Calculated values of band gap and volume per atom for crystals that contain oxygen

Using VASP, PBEsol calculations were carried out for 10 crystals that contain oxygen. The table holds their calculated band gap and volume per atom.

| crystal | band gap (eV) | volume per atom (Å³) |
|---|---|---|
| LuPO4 (P2_1/c) | 5.6 | 10.91 |
| ThHf2O6 (C2/m) | 5.0 | 14.25 |
| ThZr2O6 (P-31m) | 4.1 | 14.09 |
| NbNO (C2/m) | 1.7 | 13.37 |
| Ti3Bi4O12 (I4/mmm) | 1.7 | 12.40 |
| SrMgHfTiO6 (F-43m) | 1.6 | 12.39 |
| LiPrSO (P4/nmm) | 0.0 | 16.04 |
| MgZnSn2O4 (P4/mmm) | 0.0 | 13.27 |
| Co2As2O7 (C2/m) | 0.0 | 11.64 |
| Hf3VO8 (Pmmm) | 0.0 | 10.11 |

The largest volume per atom in the table belonged to LiPrSO (16.04 Å³), the smallest to Hf3VO8 (10.11 Å³). Across the entries, the band gap and the volume per atom varied without a clear pattern between them.